Using the unnamed code and r2SCAN, we determined the distance to the site's neighbours and maximum gap near the Fermi level of 16 germanium-doped crystals. The table summarizes these results.

```
crystal,crystal structure,defect,mean distance to neighbours (Å),max. gap near the Fermi level (eV)
CdS,wurtzite,"Ge-doped, cell of 36 atoms",2.6040,0.989
In3AgP2Te2,P-4m2,"Ge-doped, cell of 32 atoms",2.5913,0.326
InS,–,"Ge-doped, sheet, cell of 36 atoms",2.5123,1.600
CuSbS2,Pnma,"Ge-doped, cell of 32 atoms",2.5121,0.202
Sc4C3,I-43d,"Ge-doped, cell of 28 atoms",2.5073,0.426
GaIn5S6,–,"Ge-doped, sheet, cell of 36 atoms",2.4908,1.813
Pb3O4,Pbam,"Ge-doped, cell of 28 atoms",2.4585,1.231
BaSnO3,cubic perovskite,"Ge-doped, cell of 40 atoms",1.9610,1.315
SrTiO3,cubic perovskite,"Ge-doped, cell of 40 atoms",1.9114,2.313
TiO2,I4_1/amd,"Ge-doped, cell of 54 atoms",1.8968,2.607
Sr2NbAlO6,Fm-3m,"Ge-doped, cell of 40 atoms",1.8851,3.498
LaAlO3,Imma,"Ge-doped, cell of 40 atoms",1.8803,4.160
C,–,"Ge-doped, sheet, cell of 32 atoms",1.8595,0.460
LiInTl2F6,Fm-3m,"Ge-doped, cell of 40 atoms",1.8130,4.353
LuVO4,I4_1/a,"Ge-doped, cell of 24 atoms",1.7675,2.770
SiO2,Ibam,"Ge-doped, cell of 54 atoms",1.7201,6.184
```

The maximum gap near the Fermi level tended to fall as the distance to the site's neighbours rose. The tendency did not hold for Ge-doped GaIn5S6 compared with Ge-doped C: with a larger distance to the site's neighbours (2.4908 Å against 1.8595 Å), Ge-doped GaIn5S6 had a larger maximum gap near the Fermi level, 1.813 eV against 0.460 eV. A further exception was found for Ge-doped CdS and Ge-doped CuSbS2: Ge-doped CdS had the larger distance to the site's neighbours (2.6040 Å against 2.5121 Å), yet its maximum gap near the Fermi level of 0.989 eV was larger than the 0.202 eV of Ge-doped CuSbS2. The largest distance to the site's neighbours in the table was found for Ge-doped CdS, at 2.6040 Å, and the smallest for Ge-doped SiO2, at 1.7201 Å. A close match in distance to the site's neighbours between Ge-doped Sr2NbAlO6 (1.8851 Å) and Ge-doped C (1.8595 Å) was not reflected in the maximum gap near the Fermi level, which was 3.498 eV and 0.460 eV, respectively. Averaged over the 4 crystals that contain sulfur, the distance to the site's neighbours was 2.5298 Å. The remaining crystals averaged 2.0210 Å.